## Calculated layer spacing and minimum direct gap of sheets that contain selenium

Below are 16 sheets that contain selenium with their layer spacing and minimum direct gap, all calculated with PBE+D3(BJ) using GPAW.

\begin{tabular}{lrrr}
\hline
crystal & form & layer spacing (Å) & minimum direct gap (eV) \\
\hline
HfSn3Se8 & 2 layers & 6.075 & 0.4 \\
Ga2SeS & turned 180°, S over Ga & 7.888 & 1.7 \\
InSe & turned 180°, Se over a hollow & 8.254 & 1.1 \\
WTeSe & parallel, Se over a hollow & 6.680 & 0.9 \\
MoSe2 & turned 180°, Se over Mo & 6.379 & 1.5 \\
MoTeSe & 4 layers & 6.588 & 1.3 \\
SiSeS & 3 layers & 5.894 & 1.0 \\
WSeS & turned 180°, Se over S & 6.806 & 1.1 \\
BiSbSe3 & parallel, Se over a deeper Se & 9.478 & 0.4 \\
P2Se3 & 3 layers & 4.868 & 1.7 \\
Mo2TeSe3 & 2 layers & 6.532 & 1.0 \\
WSe2 & 4 layers & 6.403 & 1.6 \\
In2SeS & parallel, S over Se & 8.950 & 1.4 \\
BiSbTeSe2 & parallel, Se over Sb & 10.019 & 0.7 \\
Hf3TeSe5 & 2 layers & 6.247 & 1.1 \\
Sn2SeS3 & 3 layers & 5.889 & 1.0 \\
\hline
\end{tabular}

No clear link between minimum direct gap and layer spacing appears in these data. The layer spacing ranges from 4.868 Å for P2Se3 to 10.019 Å for BiSbTeSe2.